### Table of elastic constant C12 and Young's modulus for crystals of space group R-3m

The table contains 11 crystals of space group R-3m together with their elastic constant C12 and Young's modulus, which were calculated with PBEsol in the unnamed plane-wave code.

| crystal | C12 (GPa) | Young's modulus (GPa) |
|---|---|---|
| GePb4 | 24.4 | 28.1 |
| Cs2Sn2O3 | 21.2 | 43.9 |
| LiInTe2 | 24.8 | 51.4 |
| Ca2AuBrO2 | 50.7 | 61.1 |
| MgZn3C4N8 | 64.6 | 84.8 |
| SrHfP2 | 39.6 | 132.8 |
| Sc2AsSe | 46.4 | 141.0 |
| ZrNbSi2 | 78.9 | 151.6 |
| Ta2Al3Co | 95.2 | 293.4 |
| SiGe5N8 | 127.2 | 431.0 |
| TaVC2 | 172.2 | 561.2 |

Of all the crystals in the table, TaVC2 had the highest Young's modulus (561.2 GPa), and GePb4 had the lowest Young's modulus (28.1 GPa). I found that a higher Young's modulus usually went together with a higher elastic constant C12. The trend was broken by SrHfP2 and Ca2AuBrO2: although the Young's modulus of SrHfP2 (132.8 GPa) was higher than that of Ca2AuBrO2 (61.1 GPa), its elastic constant C12 (39.6 GPa) was lower than that of Ca2AuBrO2 (50.7 GPa).